## Crystals of space group Pmm2: volume per atom and Debye temperature

The table below lists the volume per atom and Debye temperature of 8 crystals of space group Pmm2, as calculated with PET-OMAD-S in UPET.

```
crystal       volume per atom (Å³)  elastic Debye temperature (K)
MgZn5Te6                    28.844                            211
SiSnPbC                     22.253                            246
MgHf2Nb                     20.195                            240
NbWSiGe                     15.729                            328
Zr2WMoSi4Ge4                15.414                            453
TiTa2NbSi4                  15.367                            383
GaCu6Si                     11.754                            362
TaMoC2                      10.713                            570
```

For most pairs of crystals in the table, the one with the larger volume per atom has the lower Debye temperature. The tendency does not hold for Zr2WMoSi4Ge4 and GaCu6Si. With a volume per atom of 15.414 Å³, Zr2WMoSi4Ge4 exceeds GaCu6Si (11.754 Å³) in this respect, but its Debye temperature of 453 K is higher than that of GaCu6Si, which is 362 K. The volume per atom ranges from 10.713 Å³ for TaMoC2 to 28.844 Å³ for MgZn5Te6.